Below, 11 films with (10-10) faces are compared by their surface energy, net spin moment per atom and mean nearest-neighbour distance, each calculated with PBE as implemented in VASP 6.6.1.

| crystal | crystal structure | film | surface energy (J/m²) | net moment per atom (μB) | mean nearest-neighbour distance (Å) |
|---|---|---|---|---|---|
| Co(10-10) | P6_3/mmc | 4.3 Å | 2.242 | 1.749 | 2.40 |
| FeSe(10-10) | NiAs type | 6.6 Å | 0.558 | 1.403 | 2.41 |
| Ni(10-10) | hcp | 4.3 Å | 1.948 | 0.707 | 2.42 |
| Co2Pd(10-10) | P6_3/mmc | 10.9 Å | 1.847 | 1.373 | 2.43 |
| FeGe(10-10) | P6/mmm | 14.3 Å | 1.438 | 0.783 | 2.44 |
| FeNi(10-10) | R-3m | 5.8 Å | 2.220 | 1.769 | 2.45 |
| Al2Co(10-10) | P-3m1 | 4.8 Å | 1.195 | 0.475 | 2.47 |
| CoRh(10-10) | NiAs type | 4.6 Å | 1.931 | 1.327 | 2.48 |
| CoRu(10-10) | P-3m1 | 6.9 Å | 2.414 | 0.846 | 2.48 |
| CoPt(10-10) | R-3m | 5.5 Å | 1.889 | 1.160 | 2.51 |
| MnTe(10-10) | NiAs type | 3.7 Å | 0.436 | 2.079 | 2.83 |

We find no consistent pattern linking the net spin moment per atom to the surface energy in this table. The net spin moment per atom spans from 0.475 μB for Al2Co(10-10) up to 2.079 μB for MnTe(10-10).